For 19 crystals that contain niobium, I calculated the formation energy, density of states near the Fermi level and volume per atom with PBEsol as implemented in VASP. The results are collected in the following table. The mean atomic mass follows from the formula alone and is not a result of the calculations.

\begin{tabular}{lrrrrr}
\hline
crystal & structure & formation energy (eV/atom) & DOS within 0.2 eV of the Fermi level (states/eV per atom) & mean atomic mass (u) & volume per atom (Å³) \\
\hline
NbS2 & I4\_1/amd & -0.953 & 0.37 & 52 & 18.430 \\
ScNbSi4 & F222 & -0.570 & 0.35 & 42 & 15.045 \\
NbS & NiAs type & -1.109 & 0.66 & 62 & 15.102 \\
Hf4NbC5 & I4/mmm & -0.961 & 0.21 & 87 & 11.941 \\
HfTa2NbC4 & P2/m & -0.779 & 0.31 & 85 & 11.243 \\
ScNbSiGe & Pmc2\_1 & -0.697 & 0.26 & 60 & 16.537 \\
TaNb2PdSi4 & Pm & -0.452 & 0.42 & 73 & 15.055 \\
ZrHfNbN3 & I4mm & -1.727 & 0.38 & 67 & 11.231 \\
NbWMo3 & Fmm2 & -0.051 & 0.50 & 113 & 15.786 \\
NbWO5 & I4mm & -2.283 & 0.27 & 51 & 18.315 \\
Nb5C2N3 & R-3m & -1.004 & 0.43 & 53 & 10.727 \\
TiTaNbC3 & Imm2 & -0.789 & 0.32 & 60 & 10.648 \\
NbNiSi4 & R-3m & -0.344 & 0.39 & 44 & 14.627 \\
TaNbCN & P6\_3mc & -0.952 & 0.30 & 75 & 10.969 \\
TaNbCN & P4/mmm & -0.928 & 0.40 & 75 & 10.736 \\
HfNbSn2O6 & P4/mmm & -2.259 & 0.34 & 60 & 13.390 \\
Ta2Nb2VC5 & R3m & -0.609 & 0.38 & 66 & 10.565 \\
Zr3NbC4 & Pm-3m & -0.860 & 0.23 & 52 & 12.250 \\
Nb2AlC & P6\_3/mmc & -0.595 & 0.40 & 56 & 14.302 \\
\hline
\end{tabular}

NbWMo3 has the highest formation energy in the table, at -0.051 eV/atom, while the lowest formation energy, -2.283 eV/atom, belongs to NbWO5. The formation energy and the density of states near the Fermi level do not appear to be related in any clear way here. The mean formation energy is -1.431 eV/atom among the 4 crystals that contain hafnium and -0.813 eV/atom among the others.